Calculations with PBE+D3 in SIESTA were carried out for 8 crystals of space group R-3m that contain oxygen. The table gives the resulting minimum direct gap, density and mean nearest-neighbour distance. The mean atomic mass is obtained from the composition and does not depend on the calculations.

```
crystal  mean atomic mass (u)  minimum direct gap (eV)  density (g/cm³)  mean nearest-neighbour distance (Å)
InCuO2                  52.59                     0.52             6.12                                 1.95
NaAlO2                  20.49                     5.00             3.58                                 2.04
KBiO2                   70.02                     1.65             6.51                                 2.54
RbLaO2                  64.09                     3.49             5.39                                 2.60
NaLaO2                  48.47                     4.38             4.97                                 2.49
Bi2SO2                  96.40                     1.64             8.07                                 2.47
KLaO2                   52.50                     3.82             4.69                                 2.56
Bi2SeO2                105.79                     1.45             8.48                                 2.50
```

For the crystals listed, the mean atomic mass gives no reliable indication of the mean nearest-neighbour distance. InCuO2 and KLaO2 have nearly the same mean atomic mass (52.59 u and 52.50 u), yet their mean nearest-neighbour distances differ clearly, at 1.95 Å and 2.56 Å. Along the series NaLaO2 2.49 Å, KLaO2 2.56 Å, RbLaO2 2.60 Å, in which a single element is exchanged for the one below it in its group, the mean nearest-neighbour distance becomes larger at each step. The largest mean nearest-neighbour distance in the table belongs to RbLaO2 (2.60 Å), the smallest to InCuO2 (1.95 Å).